**Crystals that contain hafnium, with calculated volume per atom and formation energy**

The table below gives volume per atom and formation energy for 8 crystals that contain hafnium, calculated with PBE using the unnamed plane-wave code. Unlike the other columns, the mean atomic mass does not come from the calculations but from the formula of each crystal.

| crystal | structure | volume per atom (Å³) | formation energy (eV/atom) | mean atomic mass (u) |
|---|---|---|---|---|
| HfSn3O8 | Immm | 12.68 | -2.05 | 55.2 |
| Zr2Hf4C3N3 | Cm | 12.35 | -1.38 | 81.2 |
| ZrHf2Ta3N6 | P-62m | 11.26 | -1.34 | 89.6 |
| Zr2HfGeSe8 | Pmm2 | 29.61 | -0.92 | 88.8 |
| Hf2Co3Pt3B2 | P4mm | 13.46 | -0.53 | 114.1 |
| HfTi4Ta3Si8 | Pmm2 | 15.68 | -0.40 | 71.1 |
| HfCrCN | P3m1 | 10.32 | -0.38 | 64.1 |
| ZrHfMo2Si4 | Pmm2 | 16.53 | -0.35 | 71.7 |

ZrHfMo2Si4 has the highest formation energy in the table, at -0.35 eV/atom. The lowest formation energy belongs to HfSn3O8, at -2.05 eV/atom. In this table the volume per atom and the formation energy show no clear relation.

Densities from PBE are usually slightly too low, because the volumes it gives are slightly larger than measured. Some of the crystals listed exist only on paper. Calculations like these do not show which of them can be made.